### Crystals that contain gallium: effective hole mass and Poisson's ratio

Each of the 13 crystals that contain gallium in the table has its effective hole mass and Poisson's ratio listed, as calculated with r2SCAN in VASP.

| crystal | structure | hole mass (mₑ) | Poisson's ratio |
|---|---|---|---|
| GaN | rock salt | 0.65 | 0.22 |
| GaAl3N4 | P-43m | 0.64 | 0.25 |
| AgGaS2 | I-42d | 0.53 | 0.37 |
| GaAlP2 | R3m | 0.28 | 0.24 |
| GaBP2 | P-4m2 | 0.24 | 0.20 |
| GaInP2 | P-4m2 | 0.20 | 0.26 |
| Ga3AsP2 | Imm2 | 0.20 | 0.24 |
| Al3GaOs2 | C2 | 0.19 | 0.25 |
| GaAlAs2 | R3m | 0.18 | 0.24 |
| AlGa4As5 | I-4 | 0.15 | 0.24 |
| Ga4As3P | Amm2 | 0.15 | 0.23 |
| Al2GaIn3Sb6 | P31m | 0.11 | 0.27 |
| GaIn2As2P | I-4m2 | 0.09 | 0.27 |

Sorting the crystals by Poisson's ratio leaves the effective hole masses without a clear trend. The 5 crystals that contain arsenic have a mean effective hole mass of 0.15 mₑ. The others average 0.36 mₑ. The effective hole mass ranges from 0.09 mₑ for GaIn2As2P up to 0.65 mₑ for GaN.